Change in volume per atom and density of states near the Fermi level for a set of lithium-doped crystals

The change in volume per atom and density of states near the Fermi level of 11 lithium-doped crystals were computed with the unnamed plane-wave code, using PBEsol, and are shown in the following table.

```
crystal	crystal structure	defect	change in volume (%)	DOS within 0.4 eV of the Fermi level (states/eV per atom)
ErYCu2	Heusler	Li-doped, cell of 32 atoms	1.1	1.679
MgSc	CsCl type	Li-doped, cell of 32 atoms	-0.4	1.137
CoO	R-3m	Li-doped, cell of 28 atoms	-0.4	0.851
Ru	hcp	Li-doped, cell of 36 atoms	-0.2	0.818
CoPtO2	R-3m	Li-doped, cell of 28 atoms	-0.7	0.576
Mg3Sc2Ru	P4/mmm	Li-doped, cell of 54 atoms	-0.3	0.471
IrO2	P4_2/mnm	Li-doped, cell of 24 atoms	-1.0	0.470
In4CuAg	I422	Li-doped, cell of 24 atoms	1.1	0.372
MgCu2O3	Pmmn	Li-doped, cell of 48 atoms	-0.8	0.338
AgAu3	I4/mmm	Li-doped, cell of 32 atoms	-0.7	0.282
Ge	diamond	Li-doped, cell of 32 atoms	0.1	0.203
```

For this set of crystals, the density of states near the Fermi level and the change in volume per atom appear to vary independently of each other. The 3 crystals that contain copper have a mean change in volume per atom of 0.5 %. For the others, the mean is -0.5 %.